Computed change in volume per atom and density of states near the Fermi level of selected point defects in crystals that contain cobalt

For 16 point defects in crystals that contain cobalt, the change in volume per atom and density of states near the Fermi level were computed with PBE, using Quantum ESPRESSO. The results are given in the table.

| crystal | crystal structure | defect | change in volume (%) | DOS within 0.4 eV of the Fermi level (states/eV per atom) |
|---|---|---|---|---|
| Co3PtSi3Ge | R3 | 16.7% Ga | 6.6 | 0.48 |
| Al4CoNi3 | Fmmm | 12.5% Cd | 3.7 | 0.55 |
| CoNiSi4 | R-3m | In-doped, cell of 24 atoms | 3.5 | 0.25 |
| Al2CoRh | P4/mmm | 25% Zn | 3.3 | 0.44 |
| Co | fcc | Sn-doped, cell of 27 atoms | 3.0 | 1.08 |
| Co2NiSi6 | P-3m1 | 16.7% Ge | 3.0 | 0.27 |
| CoRh | WC type | 12.5% Pd | 2.0 | 1.18 |
| Co3S4 | Fd-3m | 6.25% Se | 1.0 | 0.65 |
| Ta2Co | I4/mcm | 25% Fe, −1% biaxial strain in the (001) plane | 0.6 | 0.98 |
| Ti3CoRuMo | P4mm | 16.7% Ta, +0.5% biaxial strain in the (001) plane | 0.5 | 0.74 |
| Mn2FeCo | P4mm | 25% Ni | 0.4 | 1.11 |
| CaCo2As2 | I4/mmm | 25% Ge | -0.5 | 0.68 |
| TaCo2Ag | P4/mmm | 12.5% V | -0.8 | 0.53 |
| CoNiTe2 | P-3m1 | 16.7% Sb | -1.0 | 0.79 |
| ScCo3B2 | P6/mmm | 25% C | -1.2 | 0.52 |
| CoPd2IrAs2 | Pmn2_1 | 25% Ni | -2.3 | 0.48 |

Sorting the table by density of states near the Fermi level does not bring the change in volume per atom into any recognizable order. Of all the crystals listed, Co3PtSi3Ge with 16.7% Ga has the largest change in volume per atom, at 6.6 %. The smallest value belongs to CoPd2IrAs2 with 25% Ni, at -2.3 %.